For this numerical experiment the outward shift of the neighbours and maximum shift of a host atom of 9 point defects in crystals that contain tin were calculated with GFN1-xTB, using tblite 0.8.0, and the results are collected in the following table.

| crystal | crystal structure | defect | mean outward shift of neighbours (Å) | max. shift of a host atom (Å) |
|---|---|---|---|---|
| Ge3Sn | P-4m2 | Ge-on-Sn antisite, cell of 32 atoms | -0.2 | 0.15 |
| Si4Ge5Sn | Cm | Sn-on-Si antisite (site 4 of 4), cell of 30 atoms | 0.2 | 0.19 |
| Si2Ge3Sn | I-4m2 | Sn-on-Si antisite, +1% biaxial strain in the (001) plane, cell of 54 atoms | 0.2 | 0.19 |
| Ge5Sn | Cm | Sn-on-Ge antisite (site 10 of 10), cell of 36 atoms | 0.1 | 0.19 |
| Si3Ge4Sn3 | Cm | Sn-on-Ge antisite (next to 2 Ge, 1 Si and 1 Sn), cell of 30 atoms | 0.1 | 0.22 |
| Si4SnC5 | P3m1 | Si-on-Sn antisite, cell of 40 atoms | -0.2 | 0.24 |
| SiGe2Sn | Pm | Sn vacancy (site 1 of 3), cell of 23 atoms | -0.3 | 0.60 |
| Si3Sn | P-4m2 | Si vacancy (next to 4 Si), cell of 31 atoms | -0.7 | 0.78 |
| Si5Sn | P2_1/m | Si vacancy (site 3 of 5), cell of 23 atoms | -0.5 | 1.86 |

The outward shift of the neighbours and the maximum shift of a host atom broadly move in opposite directions, so that crystals whose outward shift of the neighbours is larger usually have a smaller maximum shift of a host atom. An exception to the trend appears when the Sn-on-Si antisite in Si4Ge5Sn is compared with the Ge-on-Sn antisite in Ge3Sn. The outward shift of the neighbours of the Sn-on-Si antisite in Si4Ge5Sn, 0.2 Å, is larger than that of the Ge-on-Sn antisite in Ge3Sn, -0.2 Å, and still its maximum shift of a host atom is larger, 0.19 Å against 0.15 Å. If only the 6 crystals that contain germanium are considered, the average outward shift of the neighbours is 0.0 Å, whereas the other crystals give an average of -0.5 Å.